Crystals that contain phosphorus: formation energy and volume per atom

This table holds calculated formation energy and volume per atom for 10 crystals that contain phosphorus. The method is PBEsol, and the program is the unnamed code. The mean atomic mass is derived from the formula alone.

<table>
<tr><th>crystal</th><th>structure</th><th>formation energy (eV/atom)</th><th>mean atomic mass (u)</th><th>volume per atom (Å³)</th></tr>
<tr><td>Be2Pb2AsP3</td><td>R3m</td><td>0.10</td><td>75.0</td><td>21.30</td></tr>
<tr><td>Ag2P2Te3S3</td><td>Cm</td><td>−0.04</td><td>75.7</td><td>23.58</td></tr>
<tr><td>In6Sb2AsP3</td><td>P31m</td><td>−0.12</td><td>91.7</td><td>28.73</td></tr>
<tr><td>Zn2PI</td><td>P-6m2</td><td>−0.14</td><td>72.2</td><td>20.42</td></tr>
<tr><td>NaCd4P3</td><td>R-3m</td><td>−0.15</td><td>70.7</td><td>22.10</td></tr>
<tr><td>Ag3PS4</td><td>I-42m</td><td>−0.19</td><td>60.4</td><td>20.82</td></tr>
<tr><td>Al4Ga3P7</td><td>R3m</td><td>−0.50</td><td>38.1</td><td>20.32</td></tr>
<tr><td>Al3AsP2</td><td>Imm2</td><td>−0.53</td><td>36.3</td><td>21.21</td></tr>
<tr><td>Al3AsP2</td><td>Cc</td><td>−0.53</td><td>36.3</td><td>21.21</td></tr>
<tr><td>ZrRuP</td><td>Pnma</td><td>−1.22</td><td>74.4</td><td>14.96</td></tr>
</table>

As formation energy rises, volume per atom mostly rises too. Compare Zn2PI with Al3AsP2 (Imm2). With −0.14 eV/atom, Zn2PI has the higher formation energy (against −0.53 eV/atom), yet its volume per atom of 20.42 Å³ is smaller than the 21.21 Å³ of Al3AsP2 (Imm2).

Be2Pb2AsP3 likewise runs against the trend. Its formation energy of 0.10 eV/atom is higher than the −0.12 eV/atom of In6Sb2AsP3, while its volume per atom of 21.30 Å³ is smaller than the 28.73 Å³ of In6Sb2AsP3. Of all entries, In6Sb2AsP3 has the largest volume per atom (28.73 Å³) and ZrRuP the smallest (14.96 Å³).